**Crystals that contain thorium: volume per atom, density and Debye temperature**

This table covers 14 crystals that contain thorium. It shows the volume per atom, density and Debye temperature of each. The values were computed with SevenNet-0, using SevenNet.

| crystal | structure | volume per atom (Å³) | density (g/cm³) | elastic Debye temperature (K) |
|---|---|---|---|---|
| ThVB4 | Cmmm | 10.9 | 8.3 | 473 |
| ThCu2H2 | P6/mmm | 12.4 | 9.7 | 267 |
| ThHf2O6 | P-31m | 14.2 | 8.9 | 368 |
| ThSn2O6 | P-31m | 14.3 | 7.3 | 385 |
| ThZr2O6 | P-31m | 14.6 | 6.4 | 409 |
| ThRu2Ge2 | I4/mmm | 18.6 | 10.4 | 221 |
| ThRh2 | cubic Laves | 18.7 | 12.9 | 136 |
| ThIr2 | cubic Laves | 19.1 | 17.8 | 158 |
| ThAlRh | P-62m | 20.8 | 9.6 | 163 |
| ThNaCuS3 | Cmcm | 22.9 | 5.0 | 193 |
| Th8CdCu3 | P422 | 26.7 | 11.2 | 129 |
| ThSn3 | Cu3Au type | 27.0 | 9.1 | 122 |
| Th2BiPTe2 | P-4m2 | 28.8 | 9.2 | 167 |
| Th8Cd3Cu | P422 | 29.1 | 10.7 | 115 |

Crystals with a larger volume per atom mostly have a lower Debye temperature. This is a tendency, not a strict rule. ThZr2O6 and ThCu2H2 go against this tendency. ThZr2O6 has the larger volume per atom, 14.6 Å³ against 12.4 Å³. Yet its Debye temperature is higher, 409 K against 267 K. Consider the 3 crystals that contain oxygen. On average their Debye temperature is 387 K. The other crystals average 195 K. Of all crystals here, ThVB4 has the highest Debye temperature. Its value is 473 K. The lowest Debye temperature is that of Th8Cd3Cu, at 115 K.